Using PBE+D3(BJ) in GPAW, the maximum atomic spin moment and maximum gap near the Fermi level were calculated for 13 point defects in crystals that contain selenium, and the results are tabulated below.

| crystal | crystal structure | defect | max. spin moment of an atom (μB) | max. gap near the Fermi level (eV) |
|---|---|---|---|---|
| Bi3SbTe4Se2 | R3m | Mn-doped, cell of 30 atoms | 3.694 | 0.4 |
| Bi2Se3 | Pnma | 12.5% Cr | 2.865 | 0.5 |
| Sb2Se3 | Pnma | 6.25% Ti | 0.583 | 0.6 |
| Ga3InSe3S | P3m1 | Se-on-In antisite, cell of 32 atoms | 0.282 | 0.7 |
| Sb2SeSI2 | P2_1/m | 12.5% Te | 0.260 | 0.8 |
| Se2S7 | P1 | 25% As | 0.241 | 0.7 |
| Ga3In5Se5S3 | Cm | Se-on-In antisite (site 5 of 5), cell of 32 atoms | 0.239 | 0.3 |
| SiSe2 | Ibam | 25% Cl | 0.227 | 0.8 |
| GaSe | R3m | Se-on-Ga antisite (site 2 of 2), −1% biaxial strain in the (0001) plane, cell of 28 atoms | 0.179 | 0.8 |
| SnSeS | P3m1 | As-doped, cell of 36 atoms | 0.152 | 0.2 |
| Al2SeS | P-6m2 | 12.5% P | 0.138 | 0.7 |
| W2TeSe3 | P3m1 | Se-on-W antisite (next to 6 Se), cell of 24 atoms | 0.039 | 0.3 |
| Mo4TeSe3S4 | P3m1 | Se vacancy (site 1 of 3), cell of 35 atoms | 0.000 | 0.4 |

In this table the maximum gap near the Fermi level and the maximum atomic spin moment show no clear relation. Of the entries, 7 contain sulfur. Their mean maximum atomic spin moment is 0.187 μB, compared with 1.264 μB for the others. Mn-doped Bi3SbTe4Se2 has the largest maximum atomic spin moment (3.694 μB), while the Se vacancy in Mo4TeSe3S4 has the smallest maximum atomic spin moment (0.000 μB).